For each of 12 crystals that contain silver, the table lists the bulk modulus, shear modulus and density. These are computed values, obtained with PET-OMat-S as implemented in UPET.

```
crystal      structure  bulk modulus (GPa)  shear modulus (GPa)  density (g/cm³)
Al2Cu2Ag          R-3m              110.65                   38             6.59
CuAgHgSiTe4        I-4               42.37                   16             6.19
CdCuAgSiTe4        I-4               42.50                   17             5.60
Co2AgRh           P3m1              159.65                   65            10.07
Li3MgAg4         Im-3m               46.18                   13             5.87
Sc2Nb2AgAu          P1              102.13                   33             8.23
GaCu2Ag3Pd2       Pmmm              118.68                   35             9.94
Ga2AgAsSe2       I-4m2               52.31                   23             5.27
Mn6ZnAgC2       P4/mmm              106.92                   66             7.46
Cu2AgRh           P2/m              145.55                   48            10.01
AgAu2Pd2Pt        Amm2              151.31                   41            15.19
CoAgGe2         Pmc2_1               93.03                   33             8.10
```

No crystal in the table exceeds the density of AgAu2Pd2Pt, which is 15.19 g/cm³, and none falls below that of Ga2AgAsSe2, which is 5.27 g/cm³. There is a tendency for the bulk modulus to be higher when the density is higher. The tendency does not hold for CuAgHgSiTe4 and Ga2AgAsSe2. With 6.19 g/cm³ against 5.27 g/cm³, CuAgHgSiTe4 has the higher density, but with 42.37 GPa against 52.31 GPa, its bulk modulus is lower.